Results for crystals that contain magnesium: band gap, density and volume per atom

For 9 crystals that contain magnesium, band gap, density and volume per atom were calculated with PBEsol using SIESTA. The results are given below. The column for mean atomic mass is computed from the formula alone.

```
crystal     structure  mean atomic mass (u)  band gap (eV)  density (g/cm³)  volume per atom (Å³)
MgTaPt2        P4/mmm                   149            0.0             15.8                  15.6
MgHfTlAg        F-43m                   129            0.0             10.6                  20.1
BaMgGa3         I-4m2                    74            0.0              5.3                  23.2
Mg2Cd2HgS5        R3m                    63            1.0              4.3                  24.3
YMg2SbC        P4/mmm                    54            0.0              4.7                  19.4
Mg3ZnS4          C2/m                    33            1.7              3.2                  17.2
SrMg2N2         P-3m1                    33            1.7              3.8                  14.5
MgScNO         P4/mmm                    25            0.8              3.9                  10.5
MgCN2            R-3m                    16            3.5              2.4                  11.0
```

The volume per atom ranges from 10.5 Å³ for MgScNO to 24.3 Å³ for Mg2Cd2HgS5. Mean atomic mass and volume per atom tend to move together here. Crystals with a higher mean atomic mass mostly show a larger volume per atom. The tendency does not hold for MgTaPt2 compared with Mg2Cd2HgS5. With mean atomic mass values of 149 u and 63 u, their volumes per atom are 15.6 Å³ and 24.3 Å³, so the volume per atom of MgTaPt2 is smaller. Of the crystals listed, 3 contain nitrogen. Their mean volume per atom is 12.0 Å³, against 20.0 Å³ for the others.